The table below lists band gap, effective electron mass and formation energy for 12 crystals that contain fluorine. These are calculated values, obtained with LDA using SIESTA 5.4.2.

| crystal | structure | band gap (eV) | electron mass (mₑ) | formation energy (eV/atom) |
|---|---|---|---|---|
| BiTeF | P6_3mc | 0.783 | 0.25 | -1.191 |
| Cd3Br4F2 | I4/mmm | 1.819 | 0.25 | -1.366 |
| NaZnCO3F | P-6m2 | 2.292 | 0.43 | -2.080 |
| Cd2HgF6 | C2/m | 2.145 | 0.34 | -2.284 |
| Ge2OF5 | C2/m | 3.147 | 0.60 | -2.416 |
| RbNaPb2F6 | P4/mmm | 2.341 | 0.45 | -2.530 |
| Nb2SbO7F | Amm2 | 0.615 | 0.52 | -2.620 |
| LiZnF3 | Pnma | 4.408 | 0.51 | -2.818 |
| Ca4Cl5F3 | P-43m | 5.032 | 1.12 | -3.178 |
| TiSnF6 | Fm-3m | 2.676 | 2.95 | -3.226 |
| YAgF4 | R-3m | 2.049 | 0.55 | -3.346 |
| Ba3SrF8 | Pm-3m | 6.409 | 0.56 | -4.322 |

Of all the entries, BiTeF comes out with the highest formation energy (-1.191 eV/atom) and Ba3SrF8 with the lowest (-4.322 eV/atom). If you compare effective electron masses and formation energies, the crystals with the larger effective electron masses mostly have the lower formation energies. An example that does not fit is Ge2OF5 against LiZnF3: 0.60 mₑ against 0.51 mₑ in effective electron mass, but -2.416 eV/atom against -2.818 eV/atom in formation energy, so the formation energy of Ge2OF5 is higher. Likewise, Ca4Cl5F3 has a larger effective electron mass than YAgF4 (1.12 mₑ and 0.55 mₑ), while the formation energy of Ca4Cl5F3, -3.178 eV/atom, is higher than the -3.346 eV/atom found for YAgF4.